Computed mean nearest-neighbour distance and maximum zone-centre phonon frequency without LO shift for crystals of two elements

Runs in VASP with LAK gave the mean nearest-neighbour distance and maximum zone-centre phonon frequency without LO shift of the 11 crystals of two elements listed in the table.

\begin{tabular}{lrrr}
\hline
crystal & structure & mean nearest-neighbour distance (Å) & max. phonon at Γ, no LO shift (cm⁻¹) \\
\hline
SnO2 & P4\_2/nmc & 2.03 & 740.54 \\
TiN & rock salt & 2.14 & 532.09 \\
TaC & rock salt & 2.25 & 530.22 \\
NbC & rock salt & 2.26 & 492.47 \\
InN & zinc blende & 2.19 & 450.27 \\
NbP & I4\_1md & 2.56 & 380.98 \\
RuSi & CsCl type & 2.54 & 239.81 \\
OsSi & CsCl type & 2.55 & 236.81 \\
NbBi & I4\_1md & 2.93 & 185.97 \\
LaTe & rock salt & 3.30 & 141.69 \\
CsBr & CsCl type & 3.75 & 73.25 \\
\hline
\end{tabular}

- Of the crystals in the table, CsBr had the largest mean nearest-neighbour distance (3.75 Å) and SnO2 the smallest mean nearest-neighbour distance (2.03 Å).
- The table showed a tendency for the mean nearest-neighbour distance to be smaller in crystals whose maximum zone-centre phonon frequency without LO shift was higher.
- TaC and InN were one exception. Although TaC had the higher maximum zone-centre phonon frequency without LO shift (530.22 cm⁻¹, against 450.27 cm⁻¹ for InN), its mean nearest-neighbour distance of 2.25 Å was larger than the 2.19 Å of InN.